Here are 13 point defects in crystals that contain carbon. For each one we give the density of states near the Fermi level and distance to the site's neighbours, calculated with PBEsol in VASP.

```
crystal   crystal structure                      defect  DOS within 0.4 eV of the Fermi level (states/eV per atom)  mean distance to neighbours (Å)
Si4GeC3                Amm2  In-doped, cell of 32 atoms                                                       0.08                           2.2668
Si4PbC5                P3m1                        5% B                                                       0.08                           1.9463
TiVCN                   R3m  Fe-doped, cell of 28 atoms                                                       0.48                           2.1136
YNiC2                  Amm2  Pd-doped, cell of 32 atoms                                                       0.31                           2.0580
Ge7SnC4                P3m1                       25% P                                                       0.28                           2.3908
Ta3Nb2C5               R-3m                      25% Hf                                                       0.31                           2.2717
TaNbC2                P-6m2  Zr-doped, cell of 32 atoms                                                       0.37                           2.2191
Hf2InC             P6_3/mmc  Hg-doped, cell of 32 atoms                                                       0.31                           3.1911
MoSiC2                P-4m2                     12.5% B                                                       0.54                           2.0753
NbC               rock salt                      25% Cl                                                       0.38                           2.3474
SnC                    Pnnm                      25% As                                                       0.26                           2.0979
ZrHf2C3                P2/m                     8.33% B                                                       0.18                           2.3543
TiNbAlC               P-3m1                     12.5% N                                                       0.34                           2.1544
```

In this table, the distance to the site's neighbours and the density of states near the Fermi level show no clear relation.